**Calculated elastic constant C12 and Young's modulus of crystals of three elements**

The table collects calculated elastic constant C12 and Young's modulus for 16 crystals of three elements. The method was PBEsol, and the program Quantum ESPRESSO 7.5.

```
crystal     structure  C12 (GPa)  Young's modulus (GPa)
CsRbH2           R-3m       5.24                     20
SrHCl          P4/nmm      23.04                     65
Ca2BeN2        I4/mmm      38.81                    111
Be2HgS3          P3m1      44.73                     99
NaYF4            R-3m      45.24                     80
BaAl2C2         P-3m1      52.31                    200
ScNiBi   half-Heusler      57.12                    150
GeSnSe2        P4/mmm      61.84                     95
ZnSO4           F-43m      75.65                     24
GaCuO2           R-3m      88.18                    166
CdGeN2           P3m1      91.39                    130
WSi2C3          I-4m2     106.36                    232
Cr3GaO          Pm-3m     113.95                    316
Al2CuRh        P4/mmm     133.87                    190
ScInO3            R3c     154.74                    187
InPt5P         P4/mmm     232.56                    185
```

Of all the crystals listed, InPt5P has the highest elastic constant C12 (232.56 GPa) and CsRbH2 the lowest (5.24 GPa). By and large, Young's modulus and elastic constant C12 rise together in this table, with a higher Young's modulus usually meaning a higher elastic constant C12.

An exception is Ca2BeN2: its Young's modulus is higher than that of ZnSO4 (111 GPa against 24 GPa), yet its elastic constant C12 is lower (38.81 GPa against 75.65 GPa). BaAl2C2 and CdGeN2 also run against the tendency. Although the Young's modulus of BaAl2C2 is higher (200 GPa, compared with 130 GPa for CdGeN2), its elastic constant C12 is lower, at 52.31 GPa as opposed to 91.39 GPa.